### Comparison of mean nearest-neighbour distance and lattice parameter c across crystals of the NiAs type

The table below lists the mean nearest-neighbour distance and lattice parameter c of 13 crystals of the NiAs type, all calculated with PBEsol in VASP.

| crystal | mean nearest-neighbour distance (Å) | c (Å) |
|---|---|---|
| ZrTe | 2.90 | 7.8642 |
| GdN | 2.48 | 6.0005 |
| LiI | 2.95 | 6.8486 |
| BN | 1.75 | 4.0043 |
| InTe | 3.10 | 7.5855 |
| TiGe | 2.60 | 6.4224 |
| ZnIr | 2.53 | 4.8966 |
| MgO | 2.12 | 5.1087 |
| AgRu | 2.71 | 9.3796 |
| BiAs | 2.99 | 7.3828 |
| TiBi | 2.85 | 6.2107 |
| FeSe | 2.46 | 4.8891 |
| AlIr | 2.49 | 5.8822 |

The lattice parameter c and the mean nearest-neighbour distance go roughly together in this table, in that a larger lattice parameter c usually comes with a larger mean nearest-neighbour distance. Comparing AgRu and LiI shows an exception. The lattice parameter c is larger for AgRu (9.3796 Å) than for LiI (6.8486 Å). The mean nearest-neighbour distance, however, is smaller for AgRu (2.71 Å) than for LiI (2.95 Å). The mean nearest-neighbour distance is largest for InTe and smallest for BN, at 3.10 Å and 1.75 Å respectively.